The table lists 15 silver-doped crystals with their substitution energy, distance to the site's neighbours and change in volume per atom. I calculated all values with PET-OMAD-S in UPET.

```
crystal,crystal structure,defect,substitution energy (eV),mean distance to neighbours (Å),change in volume (%)
LiBC,P6_3/mmc,"Ag-doped, cell of 54 atoms",2.92,2.447,2.33
LiBeCuIr,F-43m,"Ag-doped, cell of 32 atoms",0.38,2.441,1.52
PtS,P4_2/m,"Ag-doped, cell of 32 atoms",0.89,2.456,1.23
ZnS,R3m,"Ag-doped, cell of 30 atoms",2.16,2.451,1.16
Al2Cu,P-3m1,"Ag-doped, +2% biaxial strain in the (0001) plane, cell of 27 atoms",0.17,2.774,1.08
LiBr,wurtzite,"Ag-doped, cell of 36 atoms",2.58,2.657,0.99
IrRu,R-3m,"Ag-doped, cell of 32 atoms",1.34,2.737,0.60
Zn2TeSe,P3m1,"Ag-doped, cell of 36 atoms",1.08,2.636,0.51
Pd,fcc,"Ag-doped, cell of 27 atoms",0.05,2.748,0.40
Pt3Ru2,R-3m,"Ag-doped, cell of 35 atoms",0.34,2.777,0.21
CaAl8Au4Si,P4mm,"Ag-doped, cell of 28 atoms",1.07,2.578,0.21
SrHg,CsCl type,"Ag-doped, cell of 32 atoms",0.76,3.376,-0.27
InPt7,Fm-3m,"Ag-doped, cell of 32 atoms",1.36,2.782,-0.45
GaInPt,half-Heusler,"Ag-doped, cell of 24 atoms",1.08,2.701,-0.66
MgHgPtSi,P6_3mc,"Ag-doped, cell of 32 atoms",-0.48,2.821,-0.89
```

I see a tendency for a larger distance to the site's neighbours to go with a smaller change in volume per atom. It is not without exceptions. Ag-doped Al2Cu and Ag-doped CaAl8Au4Si do not fit the tendency. With 2.774 Å against 2.578 Å, Ag-doped Al2Cu has the larger distance to the site's neighbours, while its change in volume per atom of 1.08 % is larger than the 0.21 % of Ag-doped CaAl8Au4Si. Likewise, Ag-doped Pt3Ru2 and Ag-doped GaInPt do not follow the pattern. The larger distance to the site's neighbours belongs to Ag-doped Pt3Ru2 (2.777 Å vs. 2.701 Å for Ag-doped GaInPt), while the change in volume per atom of Ag-doped Pt3Ru2, 0.21 %, is larger than that of Ag-doped GaInPt, -0.66 %.

Neutral defects only. The energies assume atoms are exchanged with the pure elements.